### Table of lattice parameter c and mean nearest-neighbour distance for crystals of space group Fmmm

The following table summarises lattice parameter c and mean nearest-neighbour distance for 7 crystals of space group Fmmm. The values were computed in SIESTA at the vdW-DF-C09 level. The mean atomic mass follows directly from the formula of each crystal and is not a calculated result.

```
crystal,mean atomic mass (u),c (Å),mean nearest-neighbour distance (Å)
SrLi2PbN2,56.12,13.985,2.16
MnGa2Hg2,119.11,8.833,2.49
MnHg2Ge2,120.28,8.994,2.48
MnHg2Sn2,138.71,8.892,2.61
NbW2,153.53,13.591,2.73
MnHg2Pb2,174.10,8.921,2.73
TaW2,182.88,13.527,2.73
```

A general tendency is seen: as the mean atomic mass becomes higher, the mean nearest-neighbour distance mostly becomes larger too. An exception is seen for MnHg2Ge2 and MnGa2Hg2: MnHg2Ge2 has the higher mean atomic mass of the two (120.28 u against 119.11 u), yet its mean nearest-neighbour distance is smaller (2.48 Å against 2.49 Å). Each step down the group raises the mean nearest-neighbour distance, as the series MnHg2Ge2 2.48 Å, MnHg2Sn2 2.61 Å, MnHg2Pb2 2.73 Å shows.